For 10 crystals that contain cerium, the density of states near the Fermi level and net spin moment per atom given below were calculated at the LDA level using FLEUR. Prior to these calculations, all structures were relaxed using PBEsol.

\begin{tabular}{lrr}
\hline
crystal & DOS within 0.2 eV of the Fermi level (states/eV per atom) & net moment per atom (μB) \\
\hline
Ce2AsICl2 (P4mm) & 3.688 & 0.30 \\
CePt (CsCl type) & 3.197 & 0.32 \\
CeGaO3 (cubic perovskite) & 1.963 & 0.20 \\
CeAu2Si2 (I4/mmm) & 1.805 & 0.12 \\
CeAl4 (I4/mmm) & 1.530 & 0.11 \\
CeIn3Cd2Rh (P-4m2) & 1.214 & 0.10 \\
CeIn3Hg2Rh (P-4m2) & 1.182 & 0.09 \\
CeTl3F6 (Fm-3m) & 0.623 & 0.07 \\
Rb3CeF6 (Fm-3m) & 0.546 & 0.09 \\
Ba2CeRuO6 (Fm-3m) & 0.485 & 0.18 \\
\hline
\end{tabular}

The table shows a tendency for net spin moment per atom and density of states near the Fermi level to increase together: where the net spin moment per atom is larger, the density of states near the Fermi level is mostly higher. The tendency does not hold for Ba2CeRuO6 compared with CeIn3Cd2Rh. Although the net spin moment per atom of Ba2CeRuO6 is larger, 0.18 μB as opposed to 0.10 μB, its density of states near the Fermi level of 0.485 states/eV per atom is lower than the 1.214 states/eV per atom of CeIn3Cd2Rh. Of all entries, the density of states near the Fermi level is highest for Ce2AsICl2, at 3.688 states/eV per atom, and lowest for Ba2CeRuO6, at 0.485 states/eV per atom.